Lattice parameter a and density across crystals with the cubic perovskite structure

Take 18 crystals with the cubic perovskite structure. Their lattice parameter a and density, as listed below, were obtained from PBE calculations in VASP. Keep in mind that the mean atomic mass is not computed. It is fixed by the formula.

| crystal | mean atomic mass (u) | a (Å) | density (g/cm³) |
|---|---|---|---|
| NaCuH3 | 17.9 | 3.505 | 3.46 |
| BeGaH3 | 16.4 | 3.637 | 2.82 |
| PtWC3 | 83.0 | 3.928 | 11.37 |
| KFeF3 | 30.4 | 4.158 | 3.51 |
| TlSnH3 | 65.2 | 4.219 | 7.21 |
| BaWF3 | 75.6 | 4.404 | 7.35 |
| VSeS3 | 45.2 | 4.557 | 3.97 |
| HfTiS3 | 64.5 | 4.603 | 5.49 |
| CrBiF3 | 63.6 | 4.667 | 5.19 |
| NaTiPt3 | 131.2 | 4.771 | 10.03 |
| PtRuSe3 | 106.6 | 4.794 | 8.06 |
| KMgPd3 | 76.5 | 4.886 | 5.45 |
| HoPdAs3 | 99.2 | 4.913 | 6.95 |
| NaTiBr3 | 62.1 | 5.301 | 3.46 |
| YNbSe3 | 83.7 | 5.341 | 4.56 |
| GeSnTe3 | 114.8 | 5.453 | 5.88 |
| TlSnCl3 | 85.9 | 5.575 | 4.12 |
| SrTlBr3 | 106.3 | 5.951 | 4.19 |

In the table, SrTlBr3 has the largest lattice parameter a. That value is 5.951 Å. At the other end sits NaCuH3, with 3.505 Å. Now compare the mean atomic mass with the lattice parameter a. Crystals whose mean atomic mass is higher mostly have a larger lattice parameter a too. This is a tendency, not a strict rule. Not every pair follows this. For PtWC3, the mean atomic mass is 83.0 u, above the 62.1 u of NaTiBr3. But the lattice parameter a of PtWC3 is 3.928 Å, which is smaller than the 5.301 Å of NaTiBr3.